# Crystals that contain oxygen: calculated band gaps

Here we look at 7 crystals that contain oxygen. Their band gaps, as listed below, are results of calculations with PBEsol, performed in GPAW. These calculations start from crystal structures that had been relaxed with r2SCAN. The mean atomic mass given in the table is not a result of the calculations. It follows directly from the chemical formula. Measured band gaps are usually larger than those calculated with PBEsol. It should be kept in mind that such calculations cannot show whether every one of these crystals can be made, and some of them exist only on paper.

```
crystal	structure	mean atomic mass (u)	band gap (eV)
TaRuPb2O6	P4/mmm	79	0.00
Ba4PdO6	R-3c	68	1.27
HfMoO4	P2_1	56	0.00
WMoO6	P2_1	47	1.16
ZrSiGe2O6	Amm2	36	2.51
SiGeO4	P2/c	27	3.22
ZrTiSi2O8	P3	27	4.15
```

When we compare band gap and mean atomic mass, we find that they tend to move in opposite directions: a larger band gap mostly goes with a lower mean atomic mass. The trend does not hold for Ba4PdO6 and HfMoO4. Although the band gap of Ba4PdO6 is larger (1.27 eV compared with 0.00 eV), its mean atomic mass of 68 u is higher than the 56 u of HfMoO4. It is useful to divide the table into two groups. For the 3 crystals that contain silicon, the mean band gap is 3.29 eV. For the other crystals it is 0.61 eV.